Crystals that contain bismuth: band gap and net spin moment per atom

Below you will find 10 crystals that contain bismuth. Their band gap and net spin moment per atom were computed with LDA+U in GPAW. We did not relax the structures with the same method. They had already been relaxed with PBEsol. The mean atomic mass in the table is not a calculated result. It follows directly from the formula.

| crystal | band gap (eV) | mean atomic mass (u) | net moment per atom (μB) |
|---|---|---|---|
| FePb2BiO6 (Fm-3m) | 0.00 | 78 | 0.3 |
| CoRuBi2O6 (P4/mmm) | 0.00 | 67 | 0.4 |
| FeRuBi2O6 (P4/mmm) | 0.00 | 67 | 0.6 |
| FeRuBi2O6 (C2/m) | 0.00 | 67 | 0.5 |
| La2NiBiO6 (P4/mmm) | 0.00 | 64 | 0.2 |
| BiFeO3 (R3m) | 0.30 | 63 | 1.0 |
| BiFeO3 (R3c) | 0.60 | 63 | 1.0 |
| Fe2BiSbO6 (R3) | 0.72 | 54 | 1.0 |
| Fe2BiAsO6 (R3) | 0.74 | 49 | 1.0 |
| Fe2BiPO6 (R3m) | 0.83 | 45 | 1.0 |

The mean net spin moment per atom is 0.5 μB for the 3 crystals that contain ruthenium and 0.8 μB for all others. If you compare pairs of crystals, the one with the larger band gap mostly also has the larger net spin moment per atom.